Calculated formation energy, density and volume per atom for a set of crystals of space group R3m

This table gives calculated values of the formation energy, density and volume per atom for 15 crystals of space group R3m. The calculations used PBE and were carried out in SIESTA. The mean atomic mass requires no calculation of the crystal, since it is fixed by the chemical formula.

| crystal | formation energy (eV/atom) | density (g/cm³) | mean atomic mass (u) | volume per atom (Å³) |
|---|---|---|---|---|
| In5Sb4P | −0.12 | 5.20 | 109 | 34.9 |
| Cd4Te2SeS | −0.47 | 5.41 | 102 | 31.3 |
| Mg4ZnTe3S2 | −0.95 | 3.46 | 61 | 29.2 |
| GaIn4As3P2 | −0.24 | 4.92 | 82 | 27.5 |
| Al2SbAs | −0.31 | 3.83 | 63 | 27.2 |
| Ga3In4AsP6 | −0.27 | 4.42 | 66 | 24.9 |
| Ga5As2P3 | −0.39 | 4.38 | 59 | 22.4 |
| AlCdAuS4 | −0.38 | 4.99 | 66 | 22.1 |
| TiZnTeC | 0.26 | 5.22 | 63 | 20.1 |
| ZnSiP2 | −0.17 | 3.24 | 39 | 19.9 |
| Si2GeC | 0.38 | 3.72 | 35 | 15.7 |
| FeAsO3 | −1.09 | 4.32 | 36 | 13.8 |
| Ge2Sn3C9 | 1.02 | 5.83 | 44 | 12.4 |
| MgAlGaO4 | −2.36 | 4.07 | 26 | 10.8 |
| TiTaCN | −1.26 | 10.04 | 64 | 10.5 |

As a rule, though with some deviations, the crystals whose mean atomic mass is higher are also those whose volume per atom is larger. One deviation concerns TiTaCN and ZnSiP2. The mean atomic mass is higher for TiTaCN, at 64 u against 39 u, but the volume per atom of TiTaCN, 10.5 Å³, is smaller than that of ZnSiP2, 19.9 Å³. A further exception is found for AlCdAuS4 and Mg4ZnTe3S2: AlCdAuS4 has the higher mean atomic mass of the two (66 u against 61 u), yet its volume per atom of 22.1 Å³ is smaller than that of Mg4ZnTe3S2 (29.2 Å³). The 3 crystals that contain indium have a mean volume per atom of 29.1 Å³, while the remaining crystals have a mean of 19.6 Å³. The volume per atom ranges from 10.5 Å³ for TiTaCN to 34.9 Å³ for In5Sb4P. Al2SbAs and TiTaCN have nearly the same mean atomic mass, 63 u and 64 u, yet their volumes per atom differ clearly, at 27.2 Å³ and 10.5 Å³. The volumes given by PBE are typically a little too large, and the resulting densities accordingly a little too low.